Here we give the density and band gap for 12 crystals that contain oxygen. These are calculated values, obtained with PBEsol in VASP.

| crystal | density (g/cm³) | band gap (eV) |
|---|---|---|
| ThO2 (Pnma) | 10.9 | 3.39 |
| LaTaPb2O6 (Fm-3m) | 8.7 | 1.56 |
| NbPb2SbO6 (P4/mmm) | 8.6 | 0.00 |
| HfCd4SnO8 (P2/m) | 8.1 | 0.92 |
| LaAlBi2O6 (Pmn2_1) | 7.3 | 2.05 |
| TaAlN2O (C2/m) | 7.1 | 1.23 |
| NbAg3O4 (C2/c) | 6.7 | 0.94 |
| MgZn2CdO4 (I4/mmm) | 6.5 | 0.00 |
| Li2SiPbO4 (P3_121) | 5.6 | 2.98 |
| ZnFe2O4 (spinel) | 5.6 | 0.00 |
| Zr2TiSiO8 (I-4) | 5.2 | 3.11 |
| ScAl2CNO (R-3m) | 3.5 | 0.20 |

- At the two ends of the density range stand ThO2, at the top with 10.9 g/cm³, and ScAl2CNO, at the bottom with 3.5 g/cm³.
- We see no consistent pattern linking density to band gap among these crystals.
- Although the density of LaTaPb2O6 (8.7 g/cm³) is close to that of NbPb2SbO6 (8.6 g/cm³), their band gap differs clearly, at 1.56 eV and 0.00 eV.